Worked example: outward shift of the neighbours, gap between filled and empty levels, maximum shift of a host atom and defect formation energy of point defects in crystals that contain sulfur

Here we look at 7 point defects in crystals that contain sulfur. Their outward shift of the neighbours, gap between filled and empty levels, maximum shift of a host atom and defect formation energy were calculated with r2SCAN, using VASP, and are collected in the table.

| crystal | crystal structure | defect | mean outward shift of neighbours (Å) | gap between filled and empty levels (eV) | max. shift of a host atom (Å) | defect formation energy (eV) |
|---|---|---|---|---|---|---|
| CdZnS2 | P-4m2 | Zn-on-Cd antisite, cell of 32 atoms | -0.163 | 1.945 | 0.16 | -0.338 |
| CdHgSeS | R3m | S-on-Se antisite, cell of 28 atoms | -0.086 | 0.218 | 0.09 | -0.058 |
| SnSeS | Imma | Se-on-S antisite, cell of 24 atoms | 0.020 | 0.703 | 0.03 | 0.137 |
| Mg2SeS | Cm | Se-on-S antisite (site 1 of 3), cell of 36 atoms | 0.090 | 3.607 | 0.11 | 0.384 |
| V2SiS2N2 | P-6m2 | S vacancy, cell of 27 atoms | 0.078 | 0.000 | 0.38 | 2.300 |
| Cu3TeS3Cl | R3m | Cl vacancy, cell of 31 atoms | 0.284 | 0.000 | 0.30 | 2.527 |
| AlInS3 | R3c | Al vacancy, cell of 29 atoms | 0.090 | 0.000 | 0.24 | 6.397 |

In this set, no crystal has a defect formation energy above that of the Al vacancy in AlInS3 (6.397 eV), and none has one below that of the Zn-on-Cd antisite in CdZnS2 (-0.338 eV). If we order the crystals by outward shift of the neighbours, the defect formation energy mostly increases along the list as well. A case that runs against it is the Se-on-S antisite in Mg2SeS, whose outward shift of the neighbours of 0.090 Å exceeds the 0.078 Å of the S vacancy in V2SiS2N2, while its defect formation energy of 0.384 eV is lower than the value for the S vacancy in V2SiS2N2, 2.300 eV.

We consider neutral defects only, with energies given for atoms exchanged with the pure elements.